The values in the table were obtained from rigid-ion Morse calculations in LAMMPS 22 Jul 2025 and cover the density and volume per atom of 8 crystals that contain silicon. The mean atomic mass was derived from the formula of each crystal rather than calculated.

| crystal | structure | density (g/cm³) | volume per atom (Å³) | mean atomic mass (u) |
|---|---|---|---|---|
| TiSiO4 | Ima2 | 1.7 | 22.466 | 23.3 |
| Li2MgSiO4 | P-3m1 | 2.4 | 11.133 | 16.3 |
| SiGe3O8 | P3m1 | 2.6 | 19.827 | 31.2 |
| CaSc2Si2O8 | P-3c1 | 2.7 | 14.696 | 24.2 |
| SiGeO4 | F222 | 3.0 | 15.369 | 27.5 |
| ZrSi4GeSn2O16 | Fmmm | 5.3 | 9.981 | 32.1 |
| ZrSiGeSnO8 | Pm | 5.7 | 10.598 | 36.6 |
| SiGe2SnO8 | Pmm2 | 5.9 | 9.784 | 35.0 |

The density and the volume per atom mostly ran in opposite directions: crystals with a higher density generally showed a smaller volume per atom. Against this tendency, SiGeO4 had a higher density than Li2MgSiO4 (3.0 g/cm³ against 2.4 g/cm³) but a volume per atom that was larger (15.369 Å³ against 11.133 Å³).

The mean atomic mass explained the result: 27.5 u for SiGeO4 against 16.3 u for Li2MgSiO4. This difference more than made up for the larger volume per atom of SiGeO4, so SiGeO4 was the denser crystal. The volume per atom ranged from 9.784 Å³ for SiGe2SnO8 to 22.466 Å³ for TiSiO4, so these two crystals had the smallest and the largest volume per atom in the set.